## Gap between filled and empty levels and maximum atomic spin moment of point defects in crystals that contain aluminium

This table contains 8 point defects in crystals that contain aluminium with their gap between filled and empty levels and maximum atomic spin moment, calculated with r2SCAN+D3(BJ) in VASP. Structure relaxation was carried out with PBE prior to the calculations reported here.

\begin{tabular}{lrrrr}
\hline
crystal & crystal structure & defect & gap between filled and empty levels (eV) & max. spin moment of an atom (μB) \\
\hline
AlIn3AsP3 & R3m & P vacancy, cell of 31 atoms & 0.000 & 0.15 \\
Al8AsP7 & R3m & Al vacancy (site 5 of 8), cell of 47 atoms & 0.000 & 0.32 \\
Al3As2P & Imm2 & Al-on-As antisite, cell of 30 atoms & 0.000 & 0.17 \\
Al2GaN3 & Cm & Ga vacancy (site 2 of 2), cell of 23 atoms & 0.081 & 0.52 \\
InAlN2 & P3m1 & Al vacancy, cell of 35 atoms & 0.109 & 0.51 \\
Al5GaN6 & Cm & Al interstitial, cell of 37 atoms & 0.881 & 0.16 \\
CsAlBr4 & Pnma & Br interstitial, cell of 25 atoms & 1.068 & 0.47 \\
AlH3 & Fd-3m & H vacancy, cell of 63 atoms & 1.087 & 0.07 \\
\hline
\end{tabular}

No clear dependence of gap between filled and empty levels on maximum atomic spin moment is apparent in these data.